# Calculated densities for crystals that contain arsenic

Below are densities of 10 crystals that contain arsenic. We calculated them with VASP at the PBEsol level. The mean atomic mass follows directly from each formula.

```
crystal	structure	mean atomic mass (u)	density (g/cm³)
BaPtAs	P2_13	136	8.92
Al5GaSbAs5	Pm	58	4.06
In4SbAs2P	P3m1	95	5.45
As2O3	Fdd2	40	3.70
Al3AsN2	P3m1	31	3.76
GaIn5Sb3As3	Cm	103	5.64
GaIn4As2P3	Cm	77	5.03
Ca3As2O8	R-3m	31	4.04
NaAsTeSe	P3m1	76	3.83
Na5Cd2As3	I4/mmm	56	4.02
```

A higher mean atomic mass mostly goes with a higher density here. An example against the trend: NaAsTeSe has a mean atomic mass of 76 u, Ca3As2O8 one of 31 u. The density of NaAsTeSe is 3.83 g/cm³, which is lower than 4.04 g/cm³ for Ca3As2O8. Why is NaAsTeSe less dense than Ca3As2O8 when its atoms are heavier? Its atoms take up more room. The volume per atom is 33.02 Å³ for NaAsTeSe and 12.58 Å³ for Ca3As2O8. Since density is mass over volume per atom, that is the full explanation. The density ranges from 3.70 g/cm³ for As2O3 to 8.92 g/cm³ for BaPtAs.